Films with (100) faces that contain boron: surface energy and net spin moment per atom

So what we're looking at is surface energy and net spin moment per atom for 8 films with (100) faces that contain boron, all calculated with PBE in VASP 6.6.1.

| crystal | crystal structure | film | surface energy (J/m²) | net moment per atom (μB) |
|---|---|---|---|---|
| FeW2B2(100) | Immm | 7.9 Å | 3.738 | 0.1 |
| YFe2B2(100) | I4/mmm | 3.6 Å | 2.183 | 0.7 |
| Mn2AlB2(100) | Cmmm | 10.1 Å | 3.100 | 0.5 |
| Co2MoB4(100) | Immm | 4.5 Å | 3.087 | 0.2 |
| MnCrB8(100) | C2/m | 5.4 Å | 3.830 | 0.1 |
| FeCoB2(100) | Pmn2_1 | 4.5 Å | 3.016 | 0.4 |
| MnCoB2(100) | Pmn2_1 | 6.0 Å | 2.948 | 0.5 |
| FeNiB2(100) | I-4m2 | 5.9 Å | 2.771 | 0.3 |

There's a tendency here in the other direction. Where the surface energy is higher, the net spin moment per atom is usually smaller. Against the trend, Mn2AlB2(100) has a higher surface energy than FeNiB2(100), 3.100 J/m² against 2.771 J/m², and a net spin moment per atom that is larger, 0.5 μB against 0.3 μB. Among these crystals, MnCrB8(100) has the highest surface energy, 3.830 J/m², while YFe2B2(100) has the lowest, 2.183 J/m².